Here are net spin moments per atom for 9 crystals that contain sulfur. None of these are measured. They were calculated with optB88-vdW in SIESTA. Before these calculations, the structures had been relaxed with PBE+D3(BJ). Mean atomic mass comes from the formula alone. No calculation is needed.

```json
[
  {"crystal": "VCrS4", "structure": "P2/m", "mean atomic mass (u)": 39, "net moment per atom (μB)": 0.00},
  {"crystal": "Ti2V2SeS7", "structure": "Pm", "mean atomic mass (u)": 42, "net moment per atom (μB)": 0.11},
  {"crystal": "V2TeS3", "structure": "P3m1", "mean atomic mass (u)": 54, "net moment per atom (μB)": 0.21},
  {"crystal": "VWMo2S8", "structure": "P-6m2", "mean atomic mass (u)": 57, "net moment per atom (μB)": 0.06},
  {"crystal": "TiReS4", "structure": "P-3m1", "mean atomic mass (u)": 60, "net moment per atom (μB)": 0.00},
  {"crystal": "NbVW2S8", "structure": "Pmm2", "mean atomic mass (u)": 64, "net moment per atom (μB)": 0.04},
  {"crystal": "ReWMo2S8", "structure": "P3m1", "mean atomic mass (u)": 68, "net moment per atom (μB)": 0.02},
  {"crystal": "VWSe2S2", "structure": "P3m1", "mean atomic mass (u)": 76, "net moment per atom (μB)": 0.13},
  {"crystal": "TaReW2S8", "structure": "P-6m2", "mean atomic mass (u)": 83, "net moment per atom (μB)": 0.02}
]
```

In this table, mean atomic mass and net spin moment per atom show no clear relation.